## Table of formation energy and lattice parameter a for crystals of space group I4/mcm that contain boron

Below are formation energy and lattice parameter a of 14 crystals of space group I4/mcm that contain boron. All values were calculated in UPET 0.3.1 with PET-OMat-S.

```
crystal    formation energy (eV/atom)  a (Å)
Co2B                            -0.26  4.952
Ni2B                            -0.28  4.957
Mn2B                            -0.43  5.057
Fe2B                            -0.31  5.072
Pd2B                            -0.09  5.385
Fe5SiB2                         -0.36  5.516
MnFe4SiB2                       -0.38  5.540
Fe5GeB2                         -0.24  5.554
CrFe4SiB2                       -0.33  5.564
Cr5SiB2                         -0.40  5.593
V5SiB2                          -0.69  5.781
Ta2B                            -0.53  5.782
Mo5SiB2                         -0.41  6.044
Ta5SiB2                         -0.67  6.248
```

In most cases a crystal with a larger lattice parameter a has a lower formation energy. Fe5GeB2 is an exception: its lattice parameter a is larger than that of Mn2B (5.554 Å against 5.057 Å), yet its formation energy is higher (-0.24 eV/atom against -0.43 eV/atom).

Likewise, Pd2B has a larger lattice parameter a than Ni2B (5.385 Å against 4.957 Å), and its formation energy (-0.09 eV/atom) is nonetheless higher than that of Ni2B (-0.28 eV/atom). At 6.248 Å, the lattice parameter a of Ta5SiB2 is the largest lattice parameter a in the table. At 4.952 Å, that of Co2B is the smallest lattice parameter a.